Calculations with r2SCAN in the unnamed plane-wave code gave the surface energy, electron affinity and band gap shown below for 20 films that contain sodium.

| crystal | crystal structure | film | surface energy (J/m²) | electron affinity (eV) | band gap (eV) |
|---|---|---|---|---|---|
| NaBiO3(11-20) | R-3 | 8.4 Å | 1.016 | 5.84 | 1.35 |
| NaIO4(001) | I4_1/a | 8.5 Å | 0.250 | 5.75 | 2.94 |
| NaSnP(11-20) | P6_3mc | 9.8 Å | 0.708 | 3.53 | 0.34 |
| NaCdSb(010) | Pnma | 11.8 Å | 0.434 | 3.47 | 0.60 |
| Na2In3AgS6(010) | C2/m | 11.3 Å | 0.550 | 3.24 | 2.28 |
| Na3Bi(110) | Fm-3m | 16.1 Å | 0.384 | 3.21 | 0.16 |
| NaCoO2(11-20) | R-3m | 8.7 Å | 2.046 | 3.13 | 0.52 |
| KNa2AsO4(100) | I-42m | 11.5 Å | 0.580 | 2.61 | 3.96 |
| Na2HfZnO4(010) | C2/m | 6.3 Å | 1.431 | 2.30 | 2.84 |
| NaSb(001) | P2_1/c | 5.5 Å | 0.224 | 2.22 | 1.47 |
| NaAlO2(11-20) | R-3m | 4.3 Å | 1.810 | 1.96 | 2.96 |
| KNaSe(110) | half-Heusler | 7.7 Å | 0.266 | 1.82 | 2.22 |
| BaNaP(10-10) | P-62m | 6.8 Å | 0.655 | 1.78 | 0.79 |
| NaTaO3(11-20) | R3c | 5.5 Å | 1.047 | 1.70 | 4.40 |
| Na3VO4(100) | I-42m | 5.0 Å | 0.765 | 1.42 | 3.42 |
| NaHO(010) | P2_1/m | 5.1 Å | 0.569 | 1.36 | 3.09 |
| Na2Be2O3(001) | P2_1/c | 7.4 Å | 0.904 | 1.26 | 3.59 |
| K2Na3Cl5(100) | I4/mmm | 4.2 Å | 0.258 | 1.21 | 5.34 |
| ThNa2F6(10-10) | P-62m | 5.2 Å | 0.360 | 0.96 | 7.05 |
| NaH(110) | rock salt | 10.2 Å | 0.528 | 0.88 | 3.47 |

ThNa2F6(10-10) has the largest band gap in the table, 7.05 eV, and Na3Bi(110) the smallest, 0.16 eV. Sorting by band gap shows a tendency: a larger band gap is usually paired with a smaller electron affinity. The tendency does not hold for NaIO4(001) and BaNaP(10-10). Although NaIO4(001) has the larger band gap, 2.94 eV against 0.79 eV, its electron affinity of 5.75 eV is larger than the 1.78 eV of BaNaP(10-10). With a band gap of 2.94 eV for NaIO4(001) and 2.96 eV for NaAlO2(11-20), the two are almost equal in band gap. Their electron affinity, at 5.75 eV and 1.96 eV, is not.